Minimum direct gap, density, volume per atom and effective electron mass of crystals that contain gallium

Here you find 7 crystals that contain gallium, each with its minimum direct gap, density, volume per atom and effective electron mass. These numbers come from r2SCAN calculations run in VASP.

<table>
<tr><th>crystal</th><th>minimum direct gap (eV)</th><th>density (g/cm³)</th><th>volume per atom (Å³)</th><th>electron mass (mₑ)</th></tr>
<tr><td>Ga2CdO4 (spinel)</td><td>2.403</td><td>6.5</td><td>11.518</td><td>0.2</td></tr>
<tr><td>Ga6SbAs2P3 (Cm)</td><td>0.767</td><td>4.8</td><td>22.353</td><td>0.1</td></tr>
<tr><td>Al2Ga3InAs6 (Cm)</td><td>0.990</td><td>4.8</td><td>23.694</td><td>0.1</td></tr>
<tr><td>GaInS3 (R3c)</td><td>0.983</td><td>4.6</td><td>20.194</td><td>0.1</td></tr>
<tr><td>Al5GaN6 (Amm2)</td><td>3.425</td><td>4.0</td><td>9.926</td><td>0.3</td></tr>
<tr><td>AlGa4P5 (R3m)</td><td>2.187</td><td>3.8</td><td>20.276</td><td>0.4</td></tr>
<tr><td>GaH3NF3 (Aem2)</td><td>6.394</td><td>3.3</td><td>8.945</td><td>0.5</td></tr>
</table>

On the whole, a larger effective electron mass tends to come with a larger minimum direct gap. This does not hold for AlGa4P5 and Ga2CdO4. The effective electron mass of AlGa4P5 is larger (0.4 mₑ against 0.2 mₑ), but its minimum direct gap of 2.187 eV is smaller than the 2.403 eV of Ga2CdO4. Of all crystals here, Ga6SbAs2P3 comes out with the smallest minimum direct gap, 0.767 eV. At the other end is GaH3NF3, with 6.394 eV.